Computed band gap and effective electron mass of selected crystals that contain potassium

The table below gives the band gap and effective electron mass of 17 crystals that contain potassium, calculated with PBEsol in SIESTA.

| crystal | structure | band gap (eV) | electron mass (mₑ) |
|---|---|---|---|
| KScZr2O6 | Amm2 | 3.351 | 1.429 |
| KTaO3 | cubic perovskite | 2.000 | 0.375 |
| K2HfF6 | C2/c | 6.522 | 3.443 |
| CsKF2 | P4/mmm | 5.109 | 0.469 |
| K4SnO4 | P-1 | 2.467 | 0.449 |
| K2Cu2TeSe | P4mm | 0.564 | 0.121 |
| K3Sb | P6_3/mmc | 0.492 | 0.118 |
| KLaAsCl | R3m | 1.795 | 1.014 |
| K2Te | antifluorite | 2.316 | 0.281 |
| KGaS2 | I-42d | 2.576 | 0.371 |
| KHF2 | R-3m | 6.699 | 0.641 |
| KSbF6 | Fm-3m | 4.807 | 1.221 |
| KHf2BiO6 | I-42m | 2.132 | 0.441 |
| KCuTe | P4/nmm | 0.898 | 0.135 |
| KLaSiCO6 | Pmn2_1 | 3.731 | 0.609 |
| K2InAgF6 | Fm-3m | 1.375 | 0.475 |
| KH2N | I-4 | 1.903 | 0.567 |

On the whole, the effective electron mass and the band gap rise together: a larger effective electron mass mostly goes with a larger band gap. One exception is KLaAsCl. Its effective electron mass of 1.014 mₑ is larger than the 0.371 mₑ of KGaS2, but its band gap, 1.795 eV, is smaller than that of KGaS2, 2.576 eV. K2InAgF6 and K2Te likewise depart from the pattern. The effective electron mass is larger for K2InAgF6 (0.475 mₑ) than for K2Te (0.281 mₑ), whereas the band gap is smaller for K2InAgF6 (1.375 eV) than for K2Te (2.316 eV). Of all entries, K3Sb shows the smallest effective electron mass, 0.118 mₑ, while K2HfF6 shows the largest, 3.443 mₑ. The effective electron mass of CsKF2, 0.469 mₑ, is close to the 0.475 mₑ of K2InAgF6. Their values of the band gap are well apart, 5.109 eV and 1.375 eV.